Crystals of space group P4/mmm: minimum direct gaps

Below are 11 crystals of space group P4/mmm with their minimum direct gaps. The values come from PBE calculations run in Quantum ESPRESSO. The crystal structures were relaxed beforehand with PBEsol. The mean atomic mass comes from the formula alone, not from the calculations.

| crystal | mean atomic mass (u) | minimum direct gap (eV) |
|---|---|---|
| LaYGa2O6 | 46.33 | 3.563 |
| BaSrLi2Br6 | 71.83 | 3.547 |
| Ba2ZrHfO6 | 64.04 | 3.527 |
| Al5InN6 | 27.81 | 3.501 |
| HfSnPb2O6 | 80.76 | 2.533 |
| KLaTi2O6 | 36.97 | 2.134 |
| La8Te3SO8 | 82.71 | 2.060 |
| SrSc2ZrO6 | 36.48 | 1.440 |
| ScAl2InN4 | 33.72 | 1.046 |
| ScInN2 | 46.95 | 0.966 |
| Sc3InN4 | 38.21 | 0.341 |

Among these crystals, LaYGa2O6 has the largest minimum direct gap (3.563 eV) and Sc3InN4 the smallest minimum direct gap (0.341 eV). The minimum direct gap and the mean atomic mass show no clear relation in this table. The minimum direct gap alone does not settle the mean atomic mass. Ba2ZrHfO6 and Al5InN6 are close in minimum direct gap (3.527 eV, 3.501 eV) yet differ clearly in mean atomic mass (64.04 u, 27.81 u). Taken as a group, the 4 crystals that contain scandium have a mean minimum direct gap of 0.948 eV. The remaining crystals have a mean of 2.981 eV.